For 9 crystals of two elements, the Fermi velocity and density of states near the Fermi level were calculated with SCAN, using VASP. The results are gathered in the table below. These calculations start from structures that had been relaxed with r2SCAN, not with the method used for the values themselves. We should keep in mind that the mean atomic mass is taken from the formula. It is not a calculated result.

| crystal | structure | mean Fermi velocity (×10⁵ m/s) | mean atomic mass (u) | DOS within 0.2 eV of the Fermi level (states/eV per atom) |
|---|---|---|---|---|
| GaSi | wurtzite | 9.099 | 48.9 | 0.38 |
| InS | zinc blende | 4.751 | 73.4 | 0.57 |
| WC | wurtzite | 3.535 | 97.9 | 0.24 |
| GaSi | rock salt | 14.247 | 48.9 | 0.40 |
| WMo3 | P2/m | 7.774 | 117.9 | 0.51 |
| WP | wurtzite | 4.694 | 107.4 | 0.61 |
| SrBi | Cmcm | 4.333 | 148.3 | 0.74 |
| GaSi | I-4m2 | 11.983 | 48.9 | 0.41 |
| GaSi | zinc blende | 7.950 | 48.9 | 0.56 |

The Fermi velocity and the mean atomic mass tend to move in opposite directions: where the Fermi velocity is higher, the mean atomic mass is mostly lower. The tendency is not without exceptions. Compare WMo3 with WC: the Fermi velocity of WMo3, 7.774 ×10⁵ m/s, is higher than the 3.535 ×10⁵ m/s of WC, and yet the mean atomic mass of WMo3, 117.9 u, is higher than that of WC, 97.9 u. If we take the 4 crystals that contain silicon, their mean Fermi velocity is 10.820 ×10⁵ m/s. For the remaining crystals it is 5.017 ×10⁵ m/s.